We calculated the density and volume per atom of 11 crystals of space group I4/mmm with PET-OMAD-S+D3(BJ), using UPET, and the results are collected in the table. The mean atomic mass in the table is taken from the formula rather than from the calculations.

| crystal | density (g/cm³) | mean atomic mass (u) | volume per atom (Å³) |
|---|---|---|---|
| Sr2Ca2AsPBr2 | 4.081 | 65 | 26.50 |
| PbF4 | 6.377 | 57 | 14.75 |
| SnF4 | 4.921 | 39 | 13.14 |
| Ba2HfO4 | 7.642 | 74 | 16.05 |
| Al2Fe | 5.048 | 37 | 12.04 |
| YSc2AlN4 | 4.882 | 33 | 11.13 |
| Ta2O5 | 5.612 | 63 | 18.68 |
| Ba2ZrO4 | 6.265 | 61 | 16.28 |
| Cs2Pb2BrCl5 | 4.449 | 94 | 34.99 |
| Li2MgSb2O7 | 4.834 | 33 | 11.27 |
| Bi2SeO2 | 10.006 | 106 | 17.55 |

- On the whole, crystals with a higher mean atomic mass also have a larger volume per atom, though the pattern is not without exceptions.
- The tendency does not always hold. For Ba2HfO4 the mean atomic mass is 74 u, for Ta2O5 it is 63 u. The volume per atom of Ba2HfO4 is 16.05 Å³, which is smaller than the 18.68 Å³ of Ta2O5.
- The volume per atom spans from 11.13 Å³ for YSc2AlN4 up to 34.99 Å³ for Cs2Pb2BrCl5.